**Mean nearest-neighbour distance and surface energy for a set of films with (10-10) faces that contain nitrogen**

Listed here are mean nearest-neighbour distance and surface energy for 9 films with (10-10) faces that contain nitrogen. They were obtained from calculations with UPET at the PET-OMat-S level.

| crystal | crystal structure | film | mean nearest-neighbour distance (Å) | surface energy (J/m²) |
|---|---|---|---|---|
| AcN(10-10) | wurtzite | 11.0 Å | 2.4337 | 0.612 |
| ZrN(10-10) | NiAs type | 8.3 Å | 2.2413 | 1.507 |
| InN(10-10) | wurtzite | 9.3 Å | 2.1200 | 1.182 |
| Zr2VN3(10-10) | P-3m1 | 8.1 Å | 2.0858 | 2.154 |
| Li3N(10-10) | P6/mmm | 15.6 Å | 2.0154 | 0.506 |
| Sc2AlN3(10-10) | P-3m1 | 5.4 Å | 1.9432 | 2.353 |
| Ti3CN2(10-10) | P-3m1 | 5.2 Å | 1.9421 | 2.997 |
| AlGa5N6(10-10) | P31m | 9.6 Å | 1.9013 | 1.685 |
| BN(10-10) | wurtzite | 4.4 Å | 1.4228 | -0.392 |

No clear dependence of the surface energy on the mean nearest-neighbour distance can be read from the table.